# Table of density and minimum direct gap for crystals that contain nitrogen

Here are 13 crystals that contain nitrogen with their density and minimum direct gap. Every value comes from an LDA calculation run in VASP. Measured volumes are usually slightly larger than those from LDA, so the densities from LDA are usually slightly too high. Keep in mind that some of these crystals exist only on paper, and calculations like these cannot show whether all of them can be made.

| crystal | structure | density (g/cm³) | minimum direct gap (eV) |
|---|---|---|---|
| Li2S3N2O3 | C2 | 2.5 | 0.93 |
| NaNO3 | R-3c | 2.5 | 3.28 |
| MgTiN2 | I-42d | 3.4 | 2.67 |
| GaBN2 | P-62m | 4.1 | 2.20 |
| Al3InN4 | Pmm2 | 4.6 | 2.20 |
| Sc4InN5 | Immm | 5.4 | 0.66 |
| MgGe2SnN4 | Cm | 5.5 | 1.42 |
| Al3InN4 | Cmmm | 5.7 | 3.18 |
| Zr3N4 | Fd-3m | 5.9 | 0.62 |
| ScIn3N4 | Cm | 6.3 | 0.84 |
| Si4GePbN8 | R3m | 6.3 | 1.10 |
| ScInN2 | I4_1/amd | 6.7 | 1.93 |
| InAlN2 | R-3m | 6.9 | 2.34 |

Split the table in two. The 6 crystals that contain indium average 5.9 g/cm³ in density, the others 4.3 g/cm³. Whatever the minimum direct gap, the density seems to go its own way in this table.